The 7 crystals of space group P-3m1 in the table were treated with r2SCAN+D4 in the unnamed code, and their volume per atom, band gap and effective electron mass are given as calculated.

<table>
<tr><th>crystal</th><th>volume per atom (Å³)</th><th>band gap (eV)</th><th>electron mass (mₑ)</th></tr>
<tr><td>Ca2MgO3</td><td>12.2</td><td>4.6</td><td>0.7</td></tr>
<tr><td>Ca2ZnO3</td><td>12.2</td><td>3.8</td><td>0.4</td></tr>
<tr><td>CaMg2As2</td><td>23.1</td><td>1.7</td><td>0.4</td></tr>
<tr><td>CaMg2Sb2</td><td>28.1</td><td>1.2</td><td>0.3</td></tr>
<tr><td>CaMg2Bi2</td><td>29.8</td><td>1.1</td><td>0.3</td></tr>
<tr><td>CaMg2N2</td><td>13.0</td><td>2.8</td><td>0.2</td></tr>
<tr><td>In2SeS</td><td>28.3</td><td>1.1</td><td>0.1</td></tr>
</table>

Crystals with a larger volume per atom tend to have a smaller band gap. Along the series CaMg2As2 1.7 eV, CaMg2Sb2 1.2 eV, CaMg2Bi2 1.1 eV, only one element changes, moving down a group, and the band gap falls at each step.